### Results for crystals of space group R-3m: elastic constant C13, elastic constant C12 and effective electron mass

The table below lists the elastic constant C13, elastic constant C12 and effective electron mass of 18 crystals of space group R-3m. All values were calculated with PBEsol in VASP 6.6.1.

| crystal | C13 (GPa) | C12 (GPa) | electron mass (mₑ) |
|---|---|---|---|
| LiCoO2 | 76.3 | 114 | 1.531 |
| LiYTe2 | 20.8 | 21 | 0.357 |
| Na4HgAs2 | 9.6 | 10 | 0.166 |
| NaYF4 | 26.0 | 46 | 0.560 |
| KN3 | 16.3 | 10 | 1.087 |
| NaPt2S3 | 20.7 | 37 | 0.405 |
| CsBiTe2 | 19.8 | 13 | 0.138 |
| AgBiO2 | 90.0 | 62 | 0.415 |
| NaRhO2 | 74.9 | 92 | 0.837 |
| KScTe2 | 20.4 | 18 | 0.586 |
| Mg2SeS | 39.5 | 39 | 0.311 |
| Cs2O | 2.2 | 7 | 0.353 |
| SrMgS2 | 40.9 | 42 | 0.419 |
| Na4TlBrCl4 | 18.8 | 14 | 1.047 |
| K5ICl4 | 13.1 | 9 | 0.417 |
| MgPbSe2 | 44.0 | 37 | 0.240 |
| MgGeO2 | 97.4 | 79 | 0.503 |
| ZnCN2 | 86.4 | 70 | 0.687 |

The elastic constant C13 and the elastic constant C12 vary largely in the same direction: a higher elastic constant C13 usually coincides with a higher elastic constant C12. One deviation concerns AgBiO2 and NaRhO2. The elastic constant C13 is higher for AgBiO2, at 90.0 GPa against 74.9 GPa, but the elastic constant C12 of AgBiO2, 62 GPa, is lower than that of NaRhO2, 92 GPa. The values of the elastic constant C13 span the interval between 2.2 GPa, found for Cs2O, and 97.4 GPa, found for MgGeO2.